# The densities of states near the Fermi level of crystals that contain arsenic

The table below gives the densities of states near the Fermi level of 6 crystals that contain arsenic, calculated with MS-PBEl in VASP. The mean atomic mass requires no calculation, being determined by the formula.

```
crystal,DOS within 0.2 eV of the Fermi level (states/eV per atom),mean atomic mass (u)
Ru3As (Pm-3n),1.6,95
Co3As (Pm-3n),0.7,63
Fe3As (Pm-3n),0.6,61
Mn3As (Pm-3n),0.4,60
BAs (rock salt),0.4,43
BAs (NiAs type),0.3,43
```

Of the crystals listed, Ru3As has the highest density of states near the Fermi level (1.6 states/eV per atom) and BAs (NiAs type) the lowest density of states near the Fermi level (0.3 states/eV per atom). On the whole, a higher density of states near the Fermi level goes with a higher mean atomic mass.